## Calculated effective electron mass and minimum direct gap of crystals that contain titanium

The table lists the effective electron mass and minimum direct gap of 11 crystals that contain titanium. All values were calculated with PBEsol in GPAW. Structure relaxation was done separately, with PBE.

```
crystal     structure  electron mass (mₑ)  minimum direct gap (eV)
ZrTiSn2O6        P4mm               0.337                      2.3
Ba2TiPbO6        P4mm               0.480                      1.2
BaSrTi2O6        P4mm               0.613                      2.4
SrHfTiPbO6       Pmmm               0.726                      2.4
HfTiO4          I-4m2               0.793                      2.5
Ti2N2O         Cmc2_1               0.935                      2.1
Ti3CO8           P3m1               1.180                      2.5
TiSiO4          P-3m1               1.236                      3.2
TiSiO4        P-42_1m               2.077                      1.6
La2MgTiO6      P2_1/c               2.170                      3.2
TiCO4        I4_1/amd               5.135                      2.1
```

Compare the minimum direct gap with the effective electron mass. No clear pattern connects the two in this table. Of all crystals in the table, TiCO4 has the largest effective electron mass, at 5.135 mₑ. The smallest effective electron mass belongs to ZrTiSn2O6, at 0.337 mₑ.